### Computed mean nearest-neighbour distance, band gap and density for a set of crystals that contain oxygen

The table below lists the mean nearest-neighbour distance, band gap and density of 17 crystals that contain oxygen, calculated with WC in SIESTA.

```
crystal             mean nearest-neighbour distance (Å)  band gap (eV)  density (g/cm³)
PbO2 (Pa-3)                                        2.22          0.000              9.8
SnO2 (fluorite)                                    2.23          0.000              7.4
TaNb3O8 (C222)                                     1.99          0.000              6.9
Ba2MnCoO5 (P4/mmm)                                 2.09          0.000              6.5
SnPb2O6 (C2/m)                                     2.15          0.000              9.1
AlAgO2 (Pna2_1)                                    1.91          0.745              5.5
WSnO5 (Pmn2_1)                                     1.90          0.790              6.3
Mg2ZnCdO4 (P3m1)                                   2.00          0.882              4.6
NbNO (I4_1md)                                      1.94          0.974              5.2
Ba2ZrPbO6 (P4/mmm)                                 2.27          1.071              7.2
NaSc2AgO4 (C2/m)                                   2.19          2.276              4.9
BaO (NiAs type)                                    2.72          2.316              6.4
YAl2InO6 (Cm)                                      1.95          2.395              5.2
Ba2ZnWO6 (Fm-3m)                                   2.14          2.962              7.7
Al3GaO6 (Cm)                                       1.81          3.623              4.2
YHO2 (Pmn2_1)                                      1.46          4.992              4.5
AlHO2 (Pmn2_1)                                     1.37          6.062              3.6
```

The 4 crystals that contain aluminium have a mean band gap of 3.206 eV, compared with 1.251 eV for the rest. There is a broad tendency for a larger band gap to go with a lower density. The tendency does not hold for Ba2ZnWO6 and AlAgO2. The band gap is 2.962 eV for Ba2ZnWO6 and 0.745 eV for AlAgO2, while the density is 7.7 g/cm³ and 5.5 g/cm³ respectively, so the density of Ba2ZnWO6 is higher. BaO and Mg2ZnCdO4 provide a further counter-example. The band gap is larger for BaO than for Mg2ZnCdO4, at 2.316 eV and 0.882 eV respectively, whereas the density of BaO (6.4 g/cm³) is higher than that of Mg2ZnCdO4 (4.6 g/cm³). Calculations with WC generally give band gaps that are smaller than measured.